The band gaps of crystals of space group P6_3/mmc

Below are calculated values of the band gaps for 12 crystals of space group P6_3/mmc. The method is HSE06@PBE, and the program is GPAW 26.7.0. All structures had first been relaxed with PBEsol. The mean atomic mass in the table was not calculated. It is taken from the formula.

```
crystal  band gap (eV)  mean atomic mass (u)
LaAlO3             5.1                 42.78
CsZnBr3            4.5                 87.60
LaAgO2             4.3                 69.69
NaNbSe2            0.8                 68.46
CsCdBr3            4.1                 97.01
BaO                3.6                 76.66
K3P                0.9                 37.07
CsHgBr3            2.7                114.64
SrIn2P2            1.0                 75.84
Sr3ReH7            1.7                 41.47
GaInO3             3.2                 46.51
C                  4.3                 12.01
```

Of all crystals in the table, LaAlO3 has the largest band gap, at 5.1 eV. The smallest band gap belongs to NaNbSe2, at 0.8 eV. No clear link between the band gap and the mean atomic mass can be seen here. Along CsZnBr3 4.5 eV, CsCdBr3 4.1 eV, CsHgBr3 2.7 eV, one element is replaced by the next one down its group. Each step lowers the band gap.